## Antimony-doped crystals, distance to the site's neighbours, substitution energy and change in volume per atom from calculation

We report calculated distance to the site's neighbours, substitution energy and change in volume per atom for 6 antimony-doped crystals. Calculations used PBEsol in VASP.

| crystal | crystal structure | defect | mean distance to neighbours (Å) | substitution energy (eV) | change in volume (%) |
|---|---|---|---|---|---|
| Au2PbP2 | Cmcm | Sb-doped, cell of 30 atoms | 3.133 | 0.02 | −0.29 |
| Nb3Pb | Pm-3n | Sb-doped, cell of 32 atoms | 2.923 | −1.60 | −0.43 |
| CsCdBr3 | P6_3/mmc | Sb-doped, cell of 30 atoms | 2.908 | 2.56 | 1.89 |
| ZrTi2Pb3O9 | Pm | Sb-doped, cell of 30 atoms | 2.123 | 1.19 | −0.12 |
| Ge3Sn3N8 | C2 | Sb-doped, cell of 28 atoms | 2.038 | 2.48 | 3.57 |
| Cs2PtH6 | Fm-3m | Sb-doped, cell of 36 atoms | 1.927 | 4.87 | 1.38 |

The data show a general trend of change in volume per atom rising with substitution energy. Sb-doped Cs2PtH6 deviates from this trend: its substitution energy (4.87 eV) exceeds that of Sb-doped Ge3Sn3N8 (2.48 eV), yet its change in volume per atom (1.38 %) is smaller than that of Sb-doped Ge3Sn3N8 (3.57 %).